Mean nearest-neighbour distance and density of crystals that contain oxygen

Take 11 crystals that contain oxygen. Their mean nearest-neighbour distance and density were worked out with r2SCAN in VASP 6.6.1, and that is what the table shows. Keep in mind that the mean atomic mass is fixed by the formula and isn't calculated.

\begin{tabular}{lrrrr}
\hline
crystal & structure & mean nearest-neighbour distance (Å) & mean atomic mass (u) & density (g/cm³) \\
\hline
Ti2SiGeO8 & I-4 & 1.7607 & 27 & 4.9 \\
ZnCuO2 & P3m1 & 1.9428 & 40 & 5.8 \\
Li3BiO4 & I-42m & 1.9678 & 37 & 5.1 \\
SrCuO2 & Cmcm & 2.0426 & 46 & 5.3 \\
Na4Ta3SbO12 & P-1 & 2.0547 & 47 & 6.8 \\
LiInPb2O6 & P-31m & 2.1116 & 63 & 8.0 \\
ScCuSeO & Pmm2 & 2.1404 & 51 & 5.2 \\
NaSr2AuO4 & P4/mmm & 2.2016 & 57 & 6.4 \\
BaPdPb2O4 & I4/mmm & 2.2658 & 90 & 8.9 \\
HgO & rock salt & 2.4377 & 108 & 12.4 \\
BaO & NiAs type & 2.7406 & 77 & 6.2 \\
\hline
\end{tabular}

There is a tendency here: where the mean atomic mass is higher, the density is usually higher too. The tendency does not hold for every pair. ScCuSeO has the higher mean atomic mass (51 u against 40 u for ZnCuO2), yet its density of 5.2 g/cm³ is lower than that of ZnCuO2, at 5.8 g/cm³. So ScCuSeO has the heavier atoms and still the lower density, because its atoms take up more room, 16.1 Å³ each compared with 11.6 Å³ in ZnCuO2. Of all the crystals here, the density is highest for HgO (12.4 g/cm³) and lowest for Ti2SiGeO8 (4.9 g/cm³).